# Crystals that contain selenium and their calculated transverse speed of sound and volume per atom

Listed below are the calculated transverse speed of sound and volume per atom of 7 crystals that contain selenium. The calculations were done with PET-OMAD-S+D3(BJ) in UPET.

<table>
<tr><th>crystal</th><th>transverse speed of sound (km/s)</th><th>volume per atom (Å³)</th></tr>
<tr><td>BaSeS (Cc)</td><td>1.321</td><td>28.78</td></tr>
<tr><td>CdSe (wurtzite)</td><td>1.490</td><td>27.26</td></tr>
<tr><td>Cd6SeS5 (Cm)</td><td>1.696</td><td>24.54</td></tr>
<tr><td>SbAsTe2Se (P2_1/m)</td><td>1.796</td><td>26.01</td></tr>
<tr><td>ZnCdSe2 (P3m1)</td><td>1.808</td><td>24.37</td></tr>
<tr><td>AsPTe2Se (R3m)</td><td>2.004</td><td>22.98</td></tr>
<tr><td>Zn3TeSe2 (P6_3mc)</td><td>2.114</td><td>23.42</td></tr>
</table>

In most cases, a higher transverse speed of sound goes together with a smaller volume per atom. The trend does not hold for SbAsTe2Se and Cd6SeS5. Although SbAsTe2Se has the higher transverse speed of sound of the two (1.796 km/s against 1.696 km/s), its volume per atom is larger than that of Cd6SeS5 (26.01 Å³ against 24.54 Å³). The transverse speed of sound is highest for Zn3TeSe2 (2.114 km/s) and lowest for BaSeS (1.321 km/s).